### Calculated ionisation energy, minimum direct gap and electron affinity of single layers

Using PBE+D3(BJ) in PySCF 2.15.1, we calculate the ionisation energy, minimum direct gap and electron affinity for each of 6 single layers. The table shows the values. A relaxation with PBEsol provides the crystal structures for these calculations.

```
crystal    ionisation energy (eV)  minimum direct gap (eV)  electron affinity (eV)
CdCl2                        8.03                    4.103                    3.93
CdI2                         6.30                    2.823                    3.69
AlBP2                        5.33                    1.787                    3.64
AlBAs2                       5.00                    1.553                    3.60
BiSbTeSe2                    5.70                    1.184                    4.81
AlBSb2                       4.76                    1.011                    4.10
```

The minimum direct gap ranges from 1.011 eV for AlBSb2 to 4.103 eV for CdCl2. The minimum direct gap tends to rise with the ionisation energy: where the ionisation energy is higher, the minimum direct gap is mostly larger too. BiSbTeSe2 and AlBP2 go against this tendency: BiSbTeSe2 has the higher ionisation energy (5.70 eV against 5.33 eV), yet its minimum direct gap is smaller, 1.184 eV against 1.787 eV. For the remaining crystals the mean minimum direct gap is 2.703 eV, while for the 3 that contain boron it is 1.450 eV.